Table of densities of states near the Fermi level for crystals of space group P-4m2

The table lists the densities of states near the Fermi level of 10 crystals of space group P-4m2, calculated with r2SCAN in VASP. Before these calculations, the structures were relaxed with PBEsol. Only the mean atomic mass comes from the formula. It is not an outcome of the calculations.

| crystal | mean atomic mass (u) | DOS within 0.2 eV of the Fermi level (states/eV per atom) |
|---|---|---|
| Si3C | 24 | 0.101 |
| SiGe2C | 46 | 0.049 |
| TiSnS4 | 49 | 0.047 |
| Al2Ni3Cu3 | 53 | 0.313 |
| Ge3C | 57 | 0.068 |
| TiTlCuN2 | 69 | 0.188 |
| LaNbSe4 | 91 | 0.186 |
| Sn3C | 92 | 0.321 |
| LuMgIn3Tl3 | 145 | 0.476 |
| Pb3C | 158 | 0.462 |

Crystals with a higher mean atomic mass tend to have a higher density of states near the Fermi level as well, though not without exception. The tendency does not hold for TiSnS4 and Si3C. Although TiSnS4 has a higher mean atomic mass (49 u, compared with 24 u), its density of states near the Fermi level is lower: 0.047 states/eV per atom against 0.101 states/eV per atom. Likewise, LaNbSe4 has the higher mean atomic mass when compared with Al2Ni3Cu3 (91 u against 53 u), but the density of states near the Fermi level of LaNbSe4, 0.186 states/eV per atom, is lower than that of Al2Ni3Cu3, 0.313 states/eV per atom. With 0.476 states/eV per atom, LuMgIn3Tl3 has the highest density of states near the Fermi level of all, while the density of states near the Fermi level of TiSnS4, 0.047 states/eV per atom, is the lowest in the table.